The table below lists the transverse speed of sound and formation energy of 13 crystals that contain cadmium, calculated at the PBE level with the unnamed plane-wave code.

| crystal | structure | transverse speed of sound (km/s) | formation energy (eV/atom) |
|---|---|---|---|
| Cd2AgCCl | P4/mmm | 1.883 | 0.2799 |
| ZnCdTe2 | R3m | 1.749 | −0.4447 |
| Cd2PbSe2S | P-3m1 | 1.871 | −0.5086 |
| MgZnCdTe3 | P3m1 | 1.751 | −0.5858 |
| ZnCdSe2 | R3m | 1.926 | −0.6456 |
| MgZnCd2S4 | Amm2 | 2.042 | −0.8544 |
| MgZnCd2S3O | Pm | 1.990 | −0.9697 |
| YCd4PO4 | P4/mmm | 2.382 | −1.2253 |
| ZnCdSnO4 | Pmma | 2.735 | −1.3899 |
| MgZn3Cd2O6 | C2 | 2.405 | −1.4527 |
| Mg2Zn3CdO6 | C2 | 2.782 | −1.7315 |
| HfCd2SnO6 | R3 | 3.031 | −1.9244 |
| CdF2 | fluorite | 2.087 | −2.1753 |

Crystals whose formation energy is higher mostly show a lower transverse speed of sound. This does not hold for every pair. ZnCdSnO4 has the higher formation energy (−1.3899 eV/atom against −2.1753 eV/atom for CdF2), yet its transverse speed of sound is higher: 2.735 km/s against 2.087 km/s. Another departure from the trend is seen with Cd2AgCCl and MgZnCdTe3. The formation energy of Cd2AgCCl is higher than that of MgZnCdTe3 (0.2799 eV/atom against −0.5858 eV/atom), but the transverse speed of sound of Cd2AgCCl is higher, at 1.883 km/s compared with 1.751 km/s. For transverse speed of sound, the extremes are HfCd2SnO6 at 3.031 km/s and ZnCdTe2 at 1.749 km/s, the former being the highest and the latter the lowest in the table. Splitting the table, the 6 crystals that contain oxygen give a mean transverse speed of sound of 2.554 km/s and the others 1.901 km/s.